Films with (0001) faces that contain oxygen compared by electron affinity and band gap

The table below lists the electron affinity and band gap of 10 films with (0001) faces that contain oxygen. All values were calculated with HSE06@PBE in GPAW 26.7.0. Keep in mind that the structures were first relaxed with PBEsol, and only then were the values calculated with another method.

```
crystal	crystal structure	film	electron affinity (eV)	band gap (eV)
SnO2(0001)	P3_221	6.3 Å	6.182	2.951
In2O3(0001)	R-3c	12.1 Å	4.820	2.711
Rh2O3(0001)	R-3c	9.2 Å	4.319	1.683
GaInO3(0001)	R-3	14.1 Å	4.168	3.302
Ga2O3(0001)	R-3c	13.5 Å	3.699	4.530
CO2(0001)	–	8 Å, O at the surface	3.058	7.586
AlGaO3(0001)	R-3	17.7 Å	2.336	5.601
Al3InO6(0001)	–	9 Å, In at the surface	2.199	3.595
YIn3O6(0001)	–	10 Å, Y at the surface	1.623	3.312
YOF(0001)	R-3m	12.5 Å	1.264	6.350
```

The electron affinity runs from 1.264 eV for YOF(0001) up to 6.182 eV for SnO2(0001). There is a tendency here: a larger band gap usually goes along with a smaller electron affinity. CO2(0001) and YIn3O6(0001) go against this. With 7.586 eV, CO2(0001) has the larger band gap (for YIn3O6(0001) it is 3.312 eV), but the electron affinity of CO2(0001), 3.058 eV, is larger than that of YIn3O6(0001), 1.623 eV. SnO2(0001) and Rh2O3(0001) are another exception: SnO2(0001) has the larger band gap (2.951 eV against 1.683 eV), yet its electron affinity is larger than that of Rh2O3(0001) (6.182 eV against 4.319 eV). GaInO3(0001) and YIn3O6(0001) have nearly the same band gap (3.302 eV and 3.312 eV), but clearly different values of the electron affinity: 4.168 eV and 1.623 eV.